The minimum direct gap and ionisation energy of 9 films that contain oxygen were calculated with r2SCAN in the unnamed plane-wave code, and the results are collected in the following table. The calculations were performed on structures relaxed beforehand with PBEsol.

| crystal | crystal structure | film | minimum direct gap (eV) | ionisation energy (eV) |
|---|---|---|---|---|
| Ag2O(111) | Pn-3m | 8.1 Å | 0.787 | 5.14 |
| Mg3ZnO4(11-20) | R-3m | 6.0 Å | 2.007 | 4.95 |
| TiSiN2O(010) | Cc | 8.7 Å | 2.102 | 5.27 |
| MgZn3O4(010) | Cm | 6.5 Å | 2.286 | 6.08 |
| ScZnInO4(11-20) | R3m | 8.5 Å | 2.394 | 5.57 |
| HfTiO4(001) | P2/c | 10.1 Å | 2.642 | 6.30 |
| LaLuY2O6(11-20) | P3m1 | 3.7 Å | 3.407 | 4.67 |
| SrTaNO2(010) | Pmc2_1 | 5.7 Å | 3.466 | 3.79 |
| HfSiO4(100) | Pmn2_1 | 7.5 Å | 4.037 | 6.45 |

The largest minimum direct gap in the table belongs to HfSiO4(100) (4.037 eV), the smallest minimum direct gap to Ag2O(111) (0.787 eV). Within this set, the minimum direct gap gives no useful indication of the ionisation energy.